For 11 point defects in crystals that contain lithium, the change in volume per atom, distance to the site's neighbours, gap between filled and empty levels and maximum atomic spin moment were calculated with r2SCAN in the unnamed plane-wave code. The values are collected in the following table.

```
crystal,crystal structure,defect,change in volume (%),mean distance to neighbours (Å),gap between filled and empty levels (eV),max. spin moment of an atom (μB)
Li2O,antifluorite,2.5% Cd,4.84,2.2724,0.546,0.12
LiSiBO4,I-4,"Sn-doped, cell of 35 atoms",10.95,2.0534,0.509,0.11
Li2S,antifluorite,"Cd-doped, cell of 48 atoms",2.92,2.7157,0.505,0.19
Li4HN,I4_1/a,"C-doped, cell of 24 atoms",3.48,2.1511,0.484,0.47
Li2PdO2,Immm,"F-doped, cell of 45 atoms",0.94,2.0739,0.471,0.28
Li2MnN2,P-3m1,6.25% C,0.78,2.0094,0.216,2.67
LiVMnO4,Cmcm,6.25% N,-1.50,1.7919,0.195,4.00
Li3BiO4,P2/c,6.25% F,1.80,2.2205,0.180,0.25
LiLa2FeO6,R-3,"Rh-doped, cell of 40 atoms",1.73,1.9391,0.175,2.46
LiO,P6_3/mmc,2.78% As,4.69,1.8244,0.000,0.17
LiNbO3,R3c,"Pb-doped, cell of 40 atoms",1.66,2.1450,0.000,0.18
```

The change in volume per atom ranges from -1.50 % for LiVMnO4 with 6.25% N to 10.95 % for Sn-doped LiSiBO4. The table shows a tendency for the change in volume per atom to be smaller in crystals whose maximum atomic spin moment is larger. One counterexample is C-doped Li4HN, whose maximum atomic spin moment of 0.47 μB is larger than that of Pb-doped LiNbO3 (0.18 μB). Its change in volume per atom of 3.48 % is nevertheless larger than the 1.66 % found for Pb-doped LiNbO3. Another counterexample is given by Rh-doped LiLa2FeO6 and F-doped Li2PdO2. With 2.46 μB, the maximum atomic spin moment of Rh-doped LiLa2FeO6 is larger than the 0.28 μB of F-doped Li2PdO2, whereas the change in volume per atom of Rh-doped LiLa2FeO6, 1.73 %, is larger than that of F-doped Li2PdO2, 0.94 %.